Calculated density and mean nearest-neighbour distance of crystals of space group P4/mmm

For 8 crystals of space group P4/mmm, the density and mean nearest-neighbour distance were calculated with PBEsol, using GPAW, and the results are collected in the following table. Unlike the other columns, the mean atomic mass is obtained from the formula alone and was not calculated.

```
crystal,density (g/cm³),mean atomic mass (u),mean nearest-neighbour distance (Å)
TaP4,6.2,61,2.30
Li6SbAs,3.1,30,2.71
CaMgS2,2.6,32,2.72
Li3Sb,3.3,36,2.94
Mg4SiSn,2.9,41,2.80
NaAgO,5.6,49,2.39
GaHgRe2,17.0,161,2.66
LuIn2Ge,9.2,119,3.00
```

At one end of the range lies LuIn2Ge, whose mean nearest-neighbour distance of 3.00 Å is the largest in the table. At the other end lies TaP4, with 2.30 Å. The density and the mean nearest-neighbour distance appear to vary independently of each other in this set.